Lattice parameter b, density and lattice parameter a calculated for crystals of space group Pmmm that contain palladium

For 6 crystals of space group Pmmm that contain palladium, we calculated the lattice parameter b, density and lattice parameter a with WC, using SIESTA 5.4.2. The results are collected in the table below.

\begin{tabular}{lrrr}
\hline
crystal & b (Å) & density (g/cm³) & a (Å) \\
\hline
ZrVPd2Si4 & 4.1733 & 6.7 & 4.149 \\
Ta2AuPd & 4.1471 & 16.8 & 2.819 \\
FePd3 & 3.7428 & 11.1 & 2.725 \\
FeCoNiPd & 3.5915 & 9.8 & 3.577 \\
MnFe2Ni8Pd & 3.5490 & 9.2 & 3.538 \\
Zn2PdPt & 3.4234 & 12.9 & 2.845 \\
\hline
\end{tabular}

No systematic connection between the lattice parameter b and the density is apparent in these results.